Listed here are 7 crystals that contain selenium with their elastic constant C11, elastic constant C13, elastic constant C12 and minimum optical phonon frequency, all calculated at the SevenNet-0 level using SevenNet.

```
crystal	structure	C11 (GPa)	C13 (GPa)	C12 (GPa)	min. optical phonon at Γ (cm⁻¹)
Sc2SeSO	P6_3mc	147.7	52	83.8	42.5
CrAgTeSe	R3m	70.9	42	41.2	34.8
MgPbSeS	P-6m2	70.8	39	50.1	26.4
CuPSe2	R3m	40.6	38	71.4	36.1
Nb2Se5	I4/mmm	85.1	38	62.9	-64.0
Mg3Te2Se	I-4m2	61.8	32	21.3	50.8
Zn2HgTe2Se	P3m1	58.5	30	30.6	27.3
```

The highest elastic constant C13 belongs to Sc2SeSO (52 GPa), the lowest elastic constant C13 to Zn2HgTe2Se (30 GPa). Crystals with a higher elastic constant C11 tend to have a higher elastic constant C13 as well.

One exception is Nb2Se5, whose elastic constant C11 of 85.1 GPa is higher than the 70.8 GPa of MgPbSeS, whilst its elastic constant C13, 38 GPa, is lower than 39 GPa. Of the crystals listed, 3 contain tellurium. Their mean elastic constant C13 is 35 GPa, compared with 42 GPa for the rest. Negative entries in the phonon table are imaginary frequencies. They show that the structure is not stable as it stands.